For 6 crystals of space group P-4m2 that contain nitrogen, the table gives Fermi velocity, formation energy and mean nearest-neighbour distance. Everything in it was computed with LDA in CP2K.

| crystal | mean Fermi velocity (×10⁵ m/s) | formation energy (eV/atom) | mean nearest-neighbour distance (Å) |
|---|---|---|---|
| Ni2NF | 1.7 | -0.63 | 1.8470 |
| In2SbN | 5.2 | 0.16 | 2.3625 |
| GaBiN2 | 3.9 | 0.22 | 2.0731 |
| Ni2BrN | 2.3 | -0.01 | 1.9704 |
| Ni2NCl | 1.5 | -0.11 | 1.9343 |
| Ni2HN | 1.8 | -0.07 | 1.7103 |

GaBiN2 has the highest formation energy in the table (0.22 eV/atom), and Ni2NF has the lowest formation energy (-0.63 eV/atom). There is a general tendency for the Fermi velocity to be higher where the formation energy is higher, with some exceptions. GaBiN2 doesn't fit that tendency. Its formation energy is higher than that of In2SbN (0.22 eV/atom against 0.16 eV/atom), yet its Fermi velocity is lower (3.9 ×10⁵ m/s against 5.2 ×10⁵ m/s).